Calculations with SevenNet-l3i5 in SevenNet supply the volume per atom, formation energy and minimum optical phonon frequency of the 6 crystals of space group I-42m shown below.

```
crystal    volume per atom (Å³)  formation energy (eV/atom)  min. optical phonon at Γ (cm⁻¹)
BaZrAl2S6                20.367                     -1.1722                          -219.07
BaTiAl2O6                10.968                     -2.6888                          -238.25
CaTiAl2O6                 9.743                     -2.8352                          -287.36
SrTiAl2O6                10.169                     -2.8025                          -266.17
Al2SnPbO6                10.788                     -1.9847                          -207.80
LuYAl2O6                 10.149                     -3.2685                          -191.81
```

A tendency is apparent: the formation energy is mostly higher in those crystals where the volume per atom is larger. An exception is found in BaTiAl2O6 and Al2SnPbO6. The volume per atom of BaTiAl2O6 is larger (10.968 Å³ against 10.788 Å³), but its formation energy, at -2.6888 eV/atom, is lower than that of Al2SnPbO6, at -1.9847 eV/atom. Of the crystals listed, 3 contain titanium. Their mean volume per atom is 10.293 Å³, compared with 13.768 Å³ for the others. The values of volume per atom lie between 9.743 Å³, found for CaTiAl2O6, and 20.367 Å³, found for BaZrAl2S6.

The table lists phonon frequencies, with imaginary frequencies entered as negative numbers. Any such entry signifies that the structure is not stable as it stands.